Overview of distance to the site's neighbours, maximum gap near the Fermi level and change in volume per atom in cadmium-doped crystals

The values below are distance to the site's neighbours, maximum gap near the Fermi level and change in volume per atom of 9 cadmium-doped crystals, computed with PBEsol as implemented in VASP.

```
crystal    crystal structure                                                                 defect  mean distance to neighbours (Å)  max. gap near the Fermi level (eV)  change in volume (%)
KInTe2                I4/mcm                                             Cd-doped, cell of 32 atoms                             2.86                                 1.0                 −0.64
Al2InP3                 P3m1                                             Cd-doped, cell of 24 atoms                             2.50                                 1.0                 −0.53
Al4SbAs3                  Cm  Cd-doped, +1.2% biaxial strain in the (10-10) plane, cell of 32 atoms                             2.62                                 0.6                 −0.17
GaInCu2O4              P-3m1                                             Cd-doped, cell of 32 atoms                             2.23                                 0.6                  0.22
AlGa3P4                P-43m                                             Cd-doped, cell of 32 atoms                             2.48                                 1.4                  1.06
Al3AsP2                 Imm2                                             Cd-doped, cell of 30 atoms                             2.55                                 1.2                  1.13
Zn6SeS5                 P3m1                                             Cd-doped, cell of 36 atoms                             2.52                                 1.5                  1.59
ScGa2InO6                 R3                                             Cd-doped, cell of 40 atoms                             2.21                                 2.2                  2.24
AlB2N3                 I-4m2                                             Cd-doped, cell of 30 atoms                             2.05                                 2.8                  2.91
```

The change in volume per atom ranges from −0.64 % for Cd-doped KInTe2 to 2.91 % for Cd-doped AlB2N3. As a tendency, the maximum gap near the Fermi level grows with the change in volume per atom across these crystals. The tendency does not hold for Cd-doped Al4SbAs3 and Cd-doped KInTe2. With −0.17 % against −0.64 %, Cd-doped Al4SbAs3 leads in change in volume per atom, while its maximum gap near the Fermi level of 0.6 eV is smaller than the 1.0 eV of Cd-doped KInTe2.